The table below lists the maximum shift of a host atom and density of states near the Fermi level of 11 silicon vacancies, as calculated with r2SCAN in the unnamed code.

| crystal | crystal structure | defect | max. shift of a host atom (Å) | DOS within 0.4 eV of the Fermi level (states/eV per atom) |
|---|---|---|---|---|
| HfReSi | P-62m | Si vacancy (9-fold site), cell of 26 atoms | 0.047 | 0.408 |
| TiSi | Cmmm | Si vacancy, cell of 31 atoms | 0.053 | 0.619 |
| TaWSi4 | C2/m | Si vacancy (next to 5 Si, 3 Ta and 2 W), cell of 35 atoms | 0.085 | 0.297 |
| TiNb2MoSi8 | C222 | Si vacancy (next to 1 Mo, 2 Nb, 9 Si and 2 Ti), cell of 23 atoms | 0.102 | 0.358 |
| Nb3WSi8 | Immm | Si vacancy (site 1 of 3), cell of 35 atoms | 0.110 | 0.327 |
| NiPtSi2 | Pmc2_1 | Si vacancy (next to 4 Ni, 2 Pt and 2 Si), cell of 31 atoms | 0.132 | 0.240 |
| VSi2 | P6_422 | Si vacancy, cell of 26 atoms | 0.153 | 0.455 |
| Ta2W3Si5Ge5 | Cm | Si vacancy (next to 3 Ge, 2 Si, 1 Ta and 4 W), cell of 44 atoms | 0.163 | 0.250 |
| NiSi2 | I4/mcm | Si vacancy, +0.8% biaxial strain in the (001) plane, cell of 23 atoms | 0.646 | 0.277 |
| SiGe | C2/c | Si vacancy, cell of 31 atoms | 1.120 | 0.172 |
| SnGeSiC | Pm | Si vacancy (next to 4 Ge), cell of 23 atoms | 1.624 | 0.124 |

The density of states near the Fermi level and the maximum shift of a host atom move in opposite directions in most cases, though not in every pair of crystals. One departure concerns the Si vacancy in VSi2 and the Si vacancy in TaWSi4. With a density of states near the Fermi level of 0.455 states/eV per atom, the Si vacancy in VSi2 exceeds the Si vacancy in TaWSi4 (0.297 states/eV per atom), while its maximum shift of a host atom, at 0.153 Å, is larger than that of the Si vacancy in TaWSi4, at 0.085 Å. The 3 crystals that contain germanium have a mean density of states near the Fermi level of 0.182 states/eV per atom, compared with 0.373 states/eV per atom for the remainder. At the extremes of the table are the Si vacancy in TiSi, whose density of states near the Fermi level of 0.619 states/eV per atom is the highest density of states near the Fermi level listed, and the Si vacancy in SnGeSiC, whose density of states near the Fermi level of 0.124 states/eV per atom is the lowest density of states near the Fermi level.